Computed maximum atomic spin moments of selected crystals of three elements

The table below gives the maximum atomic spin moments of 9 crystals of three elements, calculated with LDA in PySCF 2.15.1. These calculations start from structures that had already been relaxed with PBE+D3(BJ). Mean atomic masses are derived from the formulas and are not outputs of the calculations.

```
crystal	structure	max. spin moment of an atom (μB)	mean atomic mass (u)
Re4Te3Se5	P3m1	0.00	126.87
ReWSe4	P-6m2	0.00	114.32
ReW3Se8	P-6m2	0.00	114.12
YMoSe3	P3m1	0.93	84.35
ReMo3S8	P-6m2	0.00	60.88
VWS4	P-3m1	0.21	60.50
VSeS	P3m1	0.02	53.99
VSnS4	P3m1	1.25	49.65
VMoS4	P-6m2	0.30	45.86
```

Taking only the 4 crystals that contain rhenium, the maximum atomic spin moment averages 0.00 μB. The remaining crystals average 0.54 μB. In most cases, a crystal whose mean atomic mass is higher has a smaller maximum atomic spin moment. For YMoSe3 and VSeS, the relation is reversed. The mean atomic mass of YMoSe3 is higher (84.35 u against 53.99 u), but its maximum atomic spin moment is larger (0.93 μB against 0.02 μB).